## Table: density of states near the Fermi level and formation energy of crystals that contain indium

Using Quantum ESPRESSO 7.5 at the LDA level, we calculated the density of states near the Fermi level and formation energy of 9 crystals that contain indium. The values are listed below. The mean atomic mass needs no calculation, since it follows from the formula alone.

| crystal | mean atomic mass (u) | DOS within 0.2 eV of the Fermi level (states/eV per atom) | formation energy (eV/atom) |
|---|---|---|---|
| GaIn2Sb2As (P3m1) | 103 | 0.1 | -0.07 |
| InN (WC type) | 64 | 0.2 | 0.34 |
| In4Au3 (I4/mmm) | 150 | 0.3 | -0.11 |
| InAuO (P4/mmm) | 109 | 0.3 | -0.08 |
| InCoTeSe (P3m1) | 95 | 0.4 | -0.20 |
| YInPd2 (Heusler) | 104 | 0.5 | -0.86 |
| HfInPd2 (Heusler) | 127 | 0.6 | -0.75 |
| InNi4Sb (P-6m2) | 79 | 0.6 | -0.12 |
| TiInRh2 (Heusler) | 92 | 0.9 | -0.69 |

There is a general tendency for the formation energy to fall as the density of states near the Fermi level rises: a higher density of states near the Fermi level mostly goes with a lower formation energy. TiInRh2 and YInPd2 go against this tendency. The density of states near the Fermi level is higher for TiInRh2 (0.9 states/eV per atom) than for YInPd2 (0.5 states/eV per atom), whereas the formation energy of TiInRh2, -0.69 eV/atom, is higher than that of YInPd2, -0.86 eV/atom.